**Band gap, density and volume per atom in crystals of four elements**

I ran r2SCAN+D3(BJ)-ATM calculations in the unnamed code for 13 crystals of four elements, and the table collects the resulting band gap, density and volume per atom. I include the mean atomic mass for reference. It depends only on the formula.

```
crystal,mean atomic mass (u),band gap (eV),density (g/cm³),volume per atom (Å³)
In4GeSb2Se (I-42m),106.8,0.000,5.53,32.06
Al3InBAs5 (R3m),58.1,0.000,4.40,21.95
TaMoTeS3 (P3m1),83.4,0.000,6.76,20.51
TiNb2SnS8 (P3m1),50.7,0.000,4.12,20.44
Cd2AgCCl (P4/mmm),76.0,1.014,6.93,18.21
Ba2ScTaO6 (Fm-3m),59.7,3.643,7.14,13.88
SnH9C3Br (P2_1/m),17.4,4.884,2.35,12.31
AlGa4InN6 (Cm),42.1,2.150,5.94,11.75
SnH9C3Cl (P2_1/m),14.2,5.184,2.02,11.69
HfWCN (P3m1),97.1,0.000,14.50,11.12
TeH4C9N2 (C2/m),16.7,0.000,2.52,11.01
SiH9C3Cl (P2_1/m),7.8,6.449,1.17,10.98
H4SeC9N2 (C2/m),13.7,0.000,2.14,10.64
```

- The mean atomic mass and the density largely move in step: the higher the one, the higher the other, as a rule.
- The rule does not hold for In4GeSb2Se compared with Ba2ScTaO6. Its mean atomic mass is higher (106.8 u versus 59.7 u), but its density is lower (5.53 g/cm³ versus 7.14 g/cm³).
- I find the comparison between In4GeSb2Se and Ba2ScTaO6 instructive. In4GeSb2Se has the heavier atoms, but each takes up 32.06 Å³, against 13.88 Å³ in Ba2ScTaO6. Since density is the mean atomic mass divided by the volume per atom, that larger volume is what makes In4GeSb2Se the less dense crystal.
- A second exception involves Al3InBAs5 and AlGa4InN6: Al3InBAs5 has the higher mean atomic mass (58.1 u against 42.1 u), yet its density of 4.40 g/cm³ is lower than the 5.94 g/cm³ of AlGa4InN6.
- The lower density of Al3InBAs5 compared with AlGa4InN6 comes down to volume alone. Its atoms are heavier, but they also take up more room, 21.95 Å³ per atom against 11.75 Å³. Dividing mean atomic mass by volume per atom gives the density, and the larger volume tips the balance.